The following table brings together 13 point defects in crystals that contain tantalum, with maximum gap near the Fermi level and defect formation energy for each, as calculated with r2SCAN in the unnamed program.

| crystal | crystal structure | defect | max. gap near the Fermi level (eV) | defect formation energy (eV) |
|---|---|---|---|---|
| Li2TaNbO6 | R3 | Nb vacancy, cell of 39 atoms | 1.87 | 18.4 |
| Na2TaNbO6 | R3 | Nb vacancy, cell of 39 atoms | 2.51 | 17.8 |
| Ba2LaTaO6 | R-3 | O vacancy, cell of 29 atoms | 2.99 | 6.8 |
| K3Ta2NbO9 | P4/mmm | O vacancy (site 1 of 4), cell of 29 atoms | 1.96 | 6.6 |
| K2TaNbO6 | P4/mmm | O vacancy (next to 1 Nb and 1 Ta), cell of 29 atoms | 2.24 | 6.2 |
| TaInO4 | P2/c | O vacancy (next to 1 In and 2 Ta), cell of 23 atoms | 2.55 | 4.9 |
| TaNbAl2O8 | Pnc2 | Al-on-Nb antisite, cell of 48 atoms | 2.84 | 4.8 |
| TaNbWSe4S2 | – | S vacancy (next to 2 Ta and 1 W), sheet, cell of 26 atoms | 0.96 | 3.4 |
| YTaSi2O8 | I-4m2 | Ta-on-Si antisite (site 2 of 2), cell of 36 atoms | 3.56 | 2.7 |
| TaAlO4 | Pbcn | H interstitial, cell of 49 atoms | 3.93 | 1.6 |
| Ba2TaGaO6 | P4/mmm | H interstitial, cell of 31 atoms | 2.41 | 1.2 |
| TaCu3Se4 | P-43m | Cu vacancy, cell of 31 atoms | 1.76 | 1.1 |
| Ba2TaBiO6 | R-3 | Ta-on-Bi antisite, cell of 40 atoms | 2.05 | −1.9 |

Knowing the defect formation energy of a crystal here says little about its maximum gap near the Fermi level, as the two do not follow each other in any clear way. A mean defect formation energy of 9.5 eV for the 6 crystals that contain niobium stands against 2.3 eV for all the others.